**Table of elastic constant C11 and Debye temperature for crystals that contain selenium**

Below are 12 crystals that contain selenium, each with its elastic constant C11 and Debye temperature as calculated with PBEsol in VASP.

| crystal | C11 (GPa) | elastic Debye temperature (K) |
|---|---|---|
| Be2TeSe (I-42d) | 113.7 | 381.37 |
| AgBiSe2 (R-3m) | 106.7 | 191.06 |
| ZnCd2SeS2 (P3m1) | 94.1 | 232.98 |
| SnPb4Se5 (I4/mmm) | 92.4 | 212.35 |
| Zn2CdHgSe2S2 (P3m1) | 89.5 | 221.30 |
| Zn3Cd3Se5S (P3m1) | 84.0 | 220.35 |
| Cd2HgSe2S (I-4m2) | 81.2 | 174.84 |
| AlHgSbSe (R3m) | 81.1 | 203.45 |
| GaAgHg2Se4 (I-42m) | 69.4 | 171.66 |
| MgHgTeSe (P3m1) | 59.0 | 154.14 |
| KInSe2 (I4/mcm) | 40.4 | 187.15 |
| CsAlSe2 (Fd-3m) | 34.5 | 135.67 |

The elastic constant C11 ranges from 34.5 GPa for CsAlSe2 up to 113.7 GPa for Be2TeSe. Crystals with a higher elastic constant C11 mostly have a higher Debye temperature too. Compare AgBiSe2 and Zn2CdHgSe2S2. The elastic constant C11 of AgBiSe2 is higher, 106.7 GPa against 89.5 GPa, but its Debye temperature is lower: 191.06 K against 221.30 K.